# Crystals of space group Fmm2 that contain phosphorus: volume per atom, lattice parameter b and lattice parameter c

We calculated volume per atom, lattice parameter b and lattice parameter c for 6 crystals of space group Fmm2 that contain phosphorus with r2SCAN+rVV10. VASP 6.6.1 was used for all runs. The results are listed below.

| crystal | volume per atom (Å³) | b (Å) | c (Å) |
|---|---|---|---|
| NbTl3P2Cl2 | 29.14 | 11.50 | 7.707 |
| NbIn3P2Cl2 | 24.48 | 11.22 | 6.225 |
| NbAg3P2Cl2 | 20.81 | 11.05 | 6.719 |
| InB2P3 | 19.15 | 10.61 | 6.079 |
| AlP2N3 | 10.84 | 7.98 | 6.380 |
| BP | 16.65 | 7.52 | 5.535 |

Crystals with a larger lattice parameter b mostly have a larger lattice parameter c as well. NbIn3P2Cl2 and NbAg3P2Cl2 go against this tendency. NbIn3P2Cl2 has the larger lattice parameter b of the two (11.22 Å against 11.05 Å). Yet its lattice parameter c is smaller: 6.225 Å against 6.719 Å. The largest lattice parameter c is found for NbTl3P2Cl2, with 7.707 Å. The smallest is found for BP, with 5.535 Å. Some of these crystals exist only on paper. Calculations like these cannot show whether all of them can be made.